### Mean nearest-neighbour distance and formation energy across crystals that contain tantalum

For 7 crystals that contain tantalum I calculated the mean nearest-neighbour distance and formation energy with r2SCAN, using the unnamed code, and collected the results in the table below.

| crystal | mean nearest-neighbour distance (Å) | formation energy (eV/atom) |
|---|---|---|
| Ta3WO8 (C2/m) | 1.992 | -2.5932 |
| Hf2TaWO8 (Cmm2) | 2.027 | -2.9615 |
| La2TaN3O (Immm) | 2.147 | -2.0247 |
| Ta4NbMo3C6 (Pm) | 2.151 | -0.4633 |
| HfTi2Ta2NbN6 (Pmm2) | 2.159 | -1.4957 |
| Zr2Hf2TaNbN6 (Amm2) | 2.208 | -1.6384 |
| HfTa2Si6 (C222) | 2.587 | -0.4695 |

If you sort by mean nearest-neighbour distance, HfTa2Si6 comes out on top with 2.587 Å and Ta3WO8 at the bottom with 1.992 Å. There is a general tendency for the mean nearest-neighbour distance to be larger when the formation energy is higher, but it is a tendency, not a strict rule.

Compare Ta4NbMo3C6 with Zr2Hf2TaNbN6. Although Ta4NbMo3C6 has the higher formation energy, -0.4633 eV/atom against -1.6384 eV/atom, its mean nearest-neighbour distance of 2.151 Å is smaller than that of Zr2Hf2TaNbN6, 2.208 Å. Compare Ta4NbMo3C6 and HfTa2Si6. Their formation energy is almost equal, -0.4633 eV/atom and -0.4695 eV/atom, while the mean nearest-neighbour distance is 2.151 Å for Ta4NbMo3C6 and 2.587 Å for HfTa2Si6.